The effective electron mass and lattice parameter a of 9 crystals of space group P3_121 that contain oxygen were obtained from r2SCAN calculations performed with VASP 6.6.1 and are collected in the table.

| crystal | electron mass (mₑ) | a (Å) |
|---|---|---|
| B2O3 | 1.6 | 4.3465 |
| AlNO4 | 0.6 | 4.4214 |
| BSbO4 | 0.5 | 4.6588 |
| GaPO4 | 0.5 | 4.9064 |
| InPO4 | 0.5 | 4.9369 |
| AlPO4 | 0.5 | 4.9507 |
| GeO2 | 0.4 | 4.9946 |
| InAsO4 | 0.4 | 5.0541 |
| In2O3 | 0.1 | 5.3651 |

Crystals with a larger lattice parameter a tend to have a smaller effective electron mass.